### Calculated mean nearest-neighbour distance, static permittivity and refractive index, crystals of space group P-3

Below are mean nearest-neighbour distance, static permittivity and refractive index for 8 crystals of space group P-3. All numbers come from our own PBEsol calculations in VASP.

```
crystal     mean nearest-neighbour distance (Å)  static relative permittivity  long-wavelength refractive index
Na2TeO3                                   2.067                          8.96                               1.8
K2TeO3                                    2.164                          7.21                               1.7
CsSbP2O8                                  1.706                          7.23                               1.7
KNa3Te2O6                                 2.100                         12.50                               1.8
Na2SnAs2S6                                2.432                         15.08                               2.7
K3NaTe2O6                                 2.147                          8.84                               1.8
K2SnAs2S6                                 2.465                         12.12                               2.5
K3NaSe2O6                                 2.035                          8.01                               1.7
```

The mean nearest-neighbour distance and the refractive index tend to rise together here: a larger mean nearest-neighbour distance usually comes with a higher refractive index. Compare K2TeO3 with Na2TeO3: the mean nearest-neighbour distance of K2TeO3 is larger (2.164 Å against 2.067 Å), and still its refractive index is lower, at 1.7 against 1.8. Among these crystals, K2SnAs2S6 shows the largest mean nearest-neighbour distance (2.465 Å), while CsSbP2O8 shows the smallest (1.706 Å).